**Crystals of the CdI2 type compared by density, maximum zone-centre phonon frequency without LO shift and lattice parameter a**

None of the values in this table are measured. The density, maximum zone-centre phonon frequency without LO shift and lattice parameter a of these 11 crystals of the CdI2 type come from LDA calculations carried out in GPAW. The mean atomic mass follows from the formula of each crystal and was not calculated.

| crystal | density (g/cm³) | mean atomic mass (u) | max. phonon at Γ, no LO shift (cm⁻¹) | a (Å) |
|---|---|---|---|---|
| ZrS2 | 4.1 | 52 | 325.65 | 3.588 |
| CaGe2 | 4.7 | 62 | 236.98 | 3.973 |
| NbS2 | 4.9 | 52 | 406.06 | 3.287 |
| NiO2 | 5.4 | 30 | 663.92 | 2.766 |
| BaGe2 | 5.9 | 94 | 216.76 | 4.191 |
| SnSe2 | 6.2 | 92 | 242.88 | 3.797 |
| HfS2 | 6.5 | 81 | 334.77 | 3.556 |
| NbSe2 | 6.9 | 84 | 311.59 | 3.393 |
| MnFe2 | 9.4 | 56 | 302.30 | 2.403 |
| PtSe2 | 10.2 | 118 | 219.15 | 3.739 |
| Cu2Au | 13.4 | 108 | 248.85 | 2.733 |

If we sort the table by maximum zone-centre phonon frequency without LO shift, NiO2 comes out on top with 663.92 cm⁻¹ and BaGe2 at the bottom with 216.76 cm⁻¹. In most cases, going to a crystal with a higher mean atomic mass brings a lower maximum zone-centre phonon frequency without LO shift. The tendency does not hold everywhere. Take HfS2 and MnFe2: HfS2 has the higher mean atomic mass, 81 u against 56 u, but its maximum zone-centre phonon frequency without LO shift of 334.77 cm⁻¹ is higher than the 302.30 cm⁻¹ of MnFe2. The same thing happens for NbSe2 and CaGe2. Although NbSe2 has the higher mean atomic mass of the two (84 u compared with 62 u), its maximum zone-centre phonon frequency without LO shift (311.59 cm⁻¹) is higher than that of CaGe2 (236.98 cm⁻¹).